Below are the elastic constant C13 and mean nearest-neighbour distance of 11 crystals of two elements, each calculated with MACE-MPA-0 using MACE.

| crystal | C13 (GPa) | mean nearest-neighbour distance (Å) |
|---|---|---|
| Si3Sn13 (P3m1) | 31 | 2.730 |
| CdCo (P6/mmm) | 32 | 2.628 |
| PdSb (NiAs type) | 71 | 2.788 |
| TaAs2 (I4/mmm) | 87 | 2.769 |
| NiPd (P-3m1) | 106 | 2.534 |
| Ti5Ni3 (P4/mmm) | 123 | 2.616 |
| Ni2Rh7 (P-31m) | 154 | 2.646 |
| CrIr (P4/mmm) | 158 | 2.646 |
| WSi2 (I4/mmm) | 161 | 2.618 |
| TaN (WC type) | 235 | 2.226 |
| NbC (WC type) | 247 | 2.286 |

As a rule, the elastic constant C13 is lower where the mean nearest-neighbour distance is larger, with some exceptions. CrIr and NiPd do not fit the tendency. With 2.646 Å against 2.534 Å, CrIr has the larger mean nearest-neighbour distance, while its elastic constant C13 of 158 GPa is higher than the 106 GPa of NiPd. Likewise, PdSb and Si3Sn13 do not follow the pattern. The larger mean nearest-neighbour distance belongs to PdSb (2.788 Å vs. 2.730 Å for Si3Sn13), while the elastic constant C13 of PdSb, 71 GPa, is higher than that of Si3Sn13, 31 GPa. The elastic constant C13 is highest for NbC and lowest for Si3Sn13, at 247 GPa and 31 GPa respectively.